# Work function, mean nearest-neighbour distance, surface energy and density of states near the Fermi level of films with (110) faces that contain tantalum

The following table holds 15 films with (110) faces that contain tantalum. For each of them the work function, mean nearest-neighbour distance, surface energy and density of states near the Fermi level were calculated with PBEsol, and the program used was VASP.

```
crystal          crystal structure    film  work function (eV)  mean nearest-neighbour distance (Å)  surface energy (J/m²)  DOS within 0.2 eV of the Fermi level (states/eV per atom)
TaNbMo2(110)               Heusler   9.0 Å               4.589                                2.706                  2.873                                                        0.9
TaAlCo2(110)                P4/mmm   9.8 Å               4.637                                2.483                  2.620                                                        0.9
TaReTe2S2(110)                Imm2  15.3 Å               4.701                                2.479                  0.590                                                        0.5
TiTaSi2Ge2(110)               F222   8.5 Å               4.257                                2.537                  2.342                                                        0.6
TaVRu2(110)                 P4/mmm   8.3 Å               4.809                                2.554                  2.937                                                        1.1
HfTaC2(110)                 P4/mmm   6.8 Å               3.377                                2.203                  1.800                                                        0.3
TaMo(110)                CsCl type   9.0 Å               4.667                                2.708                  2.948                                                        0.8
Ta4SeS(110)                   P4mm   9.4 Å               4.123                                2.569                  1.630                                                        0.6
Ta(110)                        bcc  13.9 Å               4.817                                2.791                  2.607                                                        1.3
TaNb3(110)                   Fm-3m   6.9 Å               4.754                                2.784                  2.404                                                        1.3
TiTaRu2(110)                P4/mmm   4.3 Å               4.403                                2.544                  2.478                                                        0.8
TiTaCoRu(110)                 P4mm   8.6 Å               4.524                                2.530                  2.356                                                        0.8
TaC(110)               zinc blende   8.5 Å               4.210                                2.033                  2.457                                                        0.3
TaRe2(110)                  I4/mmm   8.9 Å               4.828                                2.619                  3.012                                                        0.8
TaAlNiRu(110)                 P4mm   4.2 Å               4.558                                2.477                  2.107                                                        0.7
```

The mean nearest-neighbour distance is largest for Ta(110), at 2.791 Å, and smallest for TaC(110), at 2.033 Å. Crystals with a larger mean nearest-neighbour distance mostly have a higher density of states near the Fermi level as well. Ta4SeS(110) and TaAlCo2(110) go against the tendency. Although the mean nearest-neighbour distance of Ta4SeS(110) is larger (2.569 Å versus 2.483 Å), its density of states near the Fermi level is lower than that of TaAlCo2(110) (0.6 states/eV per atom versus 0.9 states/eV per atom). A similar mean nearest-neighbour distance does not guarantee a similar density of states near the Fermi level. TiTaSi2Ge2(110) has 2.537 Å and TaVRu2(110) has 2.554 Å, but their densities of states near the Fermi level are 0.6 states/eV per atom and 1.1 states/eV per atom.